Density and mean nearest-neighbour distance of crystals that contain iodine

We take 8 crystals that contain iodine and compare their density and mean nearest-neighbour distance, calculated with PET-OMat-S using UPET 0.3.1. The mean atomic mass is not a calculated result. It follows directly from the formula.

<table>
<tr><th>crystal</th><th>structure</th><th>mean atomic mass (u)</th><th>density (g/cm³)</th><th>mean nearest-neighbour distance (Å)</th></tr>
<tr><td>KI</td><td>rock salt</td><td>83</td><td>3.0</td><td>3.594</td></tr>
<tr><td>SrLaI4</td><td>C2/c</td><td>122</td><td>5.0</td><td>3.364</td></tr>
<tr><td>Cs2SnI5Cl</td><td>I4mm</td><td>117</td><td>4.1</td><td>3.102</td></tr>
<tr><td>CaSbI</td><td>Fmmm</td><td>96</td><td>4.7</td><td>3.037</td></tr>
<tr><td>MgI2</td><td>P6_3/mmc</td><td>93</td><td>3.7</td><td>2.867</td></tr>
<tr><td>AuPTeI</td><td>Pmc2_1</td><td>121</td><td>7.1</td><td>2.697</td></tr>
<tr><td>GdBi2IO4</td><td>P4/mmm</td><td>96</td><td>8.3</td><td>2.466</td></tr>
<tr><td>NiHI</td><td>P6_3/mmc</td><td>62</td><td>5.8</td><td>1.917</td></tr>
</table>

A higher density usually comes with a smaller mean nearest-neighbour distance here, with some exceptions. The trend fails for SrLaI4 and MgI2. SrLaI4 leads in density, 5.0 g/cm³ to 3.7 g/cm³, and yet its mean nearest-neighbour distance of 3.364 Å is larger than the 2.867 Å of MgI2.